We calculated the electron affinity, minimum direct gap and ionisation energy of 12 films that contain nitrogen with PBE+D4 in CP2K 2026.2 and list the results below. All structures were first relaxed with PBEsol and then used for these calculations.

| crystal | crystal structure | film | electron affinity (eV) | minimum direct gap (eV) | ionisation energy (eV) |
|---|---|---|---|---|---|
| CsCNO(100) | Pnma | 11.7 Å | 1.3 | 4.4 | 5.769 |
| AlN(001) | rock salt | 10.1 Å | 1.3 | 3.6 | 4.887 |
| Si2N2O(010) | Cmc2_1 | 8.3 Å | 3.6 | 3.1 | 6.567 |
| GaAl3N4(11-20) | P3m1 | 6.3 Å | 3.3 | 2.6 | 5.876 |
| Al2In3As4N(010) | R3m | 4.0 Å | 3.7 | 1.7 | 5.405 |
| GaN(10-10) | wurtzite | 8.3 Å | 4.0 | 1.7 | 5.641 |
| GaAlN2(11-20) | R3m | 4.7 Å | 3.9 | 1.5 | 5.321 |
| In2AsN(11-20) | P3m1 | 3.9 Å | 3.7 | 1.4 | 5.100 |
| AlGaPN(11-20) | P3m1 | 5.3 Å | 4.4 | 1.3 | 5.480 |
| GaIn2As2N(100) | Imm2 | 7.7 Å | 4.1 | 0.8 | 4.892 |
| Ga2PN(11-20) | R3m | 5.3 Å | 4.5 | 0.8 | 5.169 |
| Ga3In3As5N(100) | – | 12 Å, N at the surface | 4.3 | 0.6 | 4.922 |

The minimum direct gap ranges from 0.6 eV for Ga3In3As5N(100) to 4.4 eV for CsCNO(100). Crystals with a larger electron affinity tend to have a smaller minimum direct gap. One departure from this trend concerns GaN(10-10) and In2AsN(11-20). Although the electron affinity of GaN(10-10) is larger (4.0 eV versus 3.7 eV), its minimum direct gap is larger (1.7 eV versus 1.4 eV). The 7 crystals that contain gallium have a mean minimum direct gap of 1.3 eV, the others one of 2.8 eV.